# Calculated degree of spin polarisation near the Fermi level, density of states near the Fermi level and net spin moment per atom for crystals of two elements

We look at 7 crystals of two elements in this table. The degree of spin polarisation near the Fermi level, density of states near the Fermi level and net spin moment per atom were calculated with r2SCAN, using GPAW 26.7.0. We did not relax the structures with the same method. That step was done with PBEsol. Mean atomic mass comes straight from the chemical formula, not from the calculations.

```
crystal,structure,degree of spin polarisation (%),DOS within 0.2 eV of the Fermi level (states/eV per atom),net moment per atom (μB),mean atomic mass (u)
AlFe,CsCl type,82.4,1.02,0.4,41.41
MnNi,CsCl type,44.5,0.56,2.3,56.82
MnNi3,Cu3Au type,13.7,0.47,1.4,57.75
Ni2Pd,I4/mmm,73.7,1.19,0.6,74.60
NiRh2,P-3m1,6.6,1.33,0.5,88.17
TaFe2,cubic Laves,24.1,1.02,1.3,97.55
NiPt2,fluorite,39.9,0.68,0.7,149.62
```

The net spin moment per atom and the density of states near the Fermi level mostly move in opposite directions here. Where the net spin moment per atom is larger, the density of states near the Fermi level is usually lower. Ni2Pd and AlFe break the pattern. Ni2Pd has the larger net spin moment per atom, at 0.6 μB against 0.4 μB. Its density of states near the Fermi level, 1.19 states/eV per atom, is higher than the 1.02 states/eV per atom of AlFe. Of all crystals here, NiRh2 has the highest density of states near the Fermi level: 1.33 states/eV per atom. MnNi3 has the lowest density of states near the Fermi level: 0.47 states/eV per atom.